### Results for crystals that contain silicon: estimated Vickers hardness, formation energy, mean nearest-neighbour distance and Debye temperature

The table below gives the estimated Vickers hardness, formation energy, mean nearest-neighbour distance and Debye temperature of 11 crystals that contain silicon, all calculated with PBEsol in VASP 6.6.1.

| crystal | structure | estimated Vickers hardness (GPa) | formation energy (eV/atom) | mean nearest-neighbour distance (Å) | elastic Debye temperature (K) |
|---|---|---|---|---|---|
| Si2Ge3Sn | I-4m2 | 7.0 | 0.0572 | 2.4505 | 364.7 |
| SiSn | P6_3mc | 5.8 | 0.1458 | 2.5918 | 320.8 |
| Si3Sn | Fmm2 | 5.4 | 0.1917 | 2.4147 | 368.6 |
| Si4Ge3C | P-43m | 9.9 | 0.1999 | 2.1429 | 511.3 |
| Si5Ge | I-4m2 | 9.1 | 0.0058 | 2.3623 | 551.1 |
| Si2GeSn | Fmm2 | 4.9 | 0.1738 | 2.4446 | 318.1 |
| Si5Ge2Sn | Amm2 | 7.3 | 0.0694 | 2.3972 | 420.2 |
| SiGe5 | I-4m2 | 7.8 | 0.0065 | 2.4294 | 382.2 |
| Si2Ge3Sn | Imm2 | 7.1 | 0.0419 | 2.4290 | 366.9 |
| Si7Ge | P-43m | 9.1 | 0.0069 | 2.3621 | 565.5 |
| Si4SnC5 | R3m | 22.8 | 0.0431 | 1.9019 | 870.1 |

- On the whole, crystals with a higher estimated Vickers hardness also have a higher Debye temperature, though not without exceptions.
- Si2Ge3Sn (I-4m2) has a higher estimated Vickers hardness than Si3Sn (7.0 GPa against 5.4 GPa), but its Debye temperature, 364.7 K, is lower than that of Si3Sn, 368.6 K.
- The estimated Vickers hardness is highest for Si4SnC5, at 22.8 GPa, and lowest for Si2GeSn, at 4.9 GPa.